**Computed effective electron mass and effective hole mass of crystals of space group P6_3mc**

I calculated the effective electron mass and effective hole mass of 7 crystals of space group P6_3mc with LDA, using GPAW 26.7.0, and collected the results in the following table. All crystals had first been relaxed with PBEsol, and these structures were then used for the calculations. No calculation was needed for the mean atomic mass, as it was obtained from the formula of each crystal.

```
crystal    electron mass (mₑ)  mean atomic mass (u)  hole mass (mₑ)
ZnS                       0.2                    49            0.38
Zn2GeO3                   0.3                    42            2.76
BaGeO3                    0.4                    52            2.12
MgS                       0.2                    28            0.72
HfSiC2                    0.5                    58            1.10
MgZnCdTe3                 0.1                    97            0.24
CdS                       0.1                    72            0.27
```

Crystals with a larger effective electron mass tended to have a larger effective hole mass as well. The trend was broken by HfSiC2 and Zn2GeO3: although the effective electron mass of HfSiC2 (0.5 mₑ) was larger than that of Zn2GeO3 (0.3 mₑ), its effective hole mass (1.10 mₑ) was smaller than that of Zn2GeO3 (2.76 mₑ).